Density and volume per atom of crystals of space group R3m

VASP 6.6.1 was used to calculate the density and volume per atom of 9 crystals of space group R3m with PBE, and the results were entered in the table. The column of mean atomic masses was obtained from the formulas, not from the calculations. Slightly too low densities were expected, since PBE usually gives volumes slightly larger than measured ones.

| crystal | mean atomic mass (u) | density (g/cm³) | volume per atom (Å³) |
|---|---|---|---|
| ZnHg4S5 | 103 | 6.672 | 25.586 |
| ZrNb2Si2N5 | 40 | 6.637 | 10.089 |
| In5Bi2Sb3 | 136 | 5.936 | 37.968 |
| Zn4SnO5 | 46 | 5.660 | 13.502 |
| Cu5TeSe2S2 | 67 | 5.445 | 20.352 |
| Ga2In5Sb7 | 112 | 5.356 | 34.674 |
| TiCoNiSi3 | 42 | 4.987 | 13.859 |
| MgZn4SeS4 | 49 | 3.825 | 21.404 |
| Si6C | 26 | 2.450 | 17.478 |

In5Bi2Sb3 showed the largest volume per atom in the table (37.968 Å³), while the smallest volume per atom, 10.089 Å³, was found for ZrNb2Si2N5. A larger volume per atom mostly went together with a higher mean atomic mass. Compared with Zn4SnO5, Si6C had a larger volume per atom, 17.478 Å³ against 13.502 Å³, but a lower mean atomic mass, 26 u against 46 u, contrary to the tendency. Averaged over the 3 crystals that contain silicon, the volume per atom was 13.809 Å³, and over the rest 25.581 Å³.